### Mean nearest-neighbour distance, density of states near the Fermi level and density across crystals of space group Amm2

For 7 crystals of space group Amm2 I calculated the mean nearest-neighbour distance, density of states near the Fermi level and density with r2SCAN, using the unnamed code, and collected the results in the table below.

| crystal | mean nearest-neighbour distance (Å) | DOS within 0.2 eV of the Fermi level (states/eV per atom) | density (g/cm³) |
|---|---|---|---|
| CsNO | 1.890 | 1.4 | 4.30 |
| CsSeN | 2.173 | 0.9 | 4.42 |
| Hf3CoPd2Ge3 | 2.545 | 0.5 | 11.69 |
| Ni2CuAu3Sn2 | 2.589 | 0.5 | 12.50 |
| In4Ag3 | 2.927 | 0.3 | 8.54 |
| TaNb2P3 | 2.538 | 0.2 | 7.98 |
| Mo2Si3Ge | 2.598 | 0.1 | 7.01 |

The mean nearest-neighbour distance ranges from 1.890 Å for CsNO up to 2.927 Å for In4Ag3. Looking down the columns, crystals with a larger mean nearest-neighbour distance usually show a lower density of states near the Fermi level. Ni2CuAu3Sn2 and TaNb2P3 go against the trend. The mean nearest-neighbour distance is larger for Ni2CuAu3Sn2 (2.589 Å versus 2.538 Å), but the density of states near the Fermi level of Ni2CuAu3Sn2 (0.5 states/eV per atom) is higher than that of TaNb2P3 (0.2 states/eV per atom).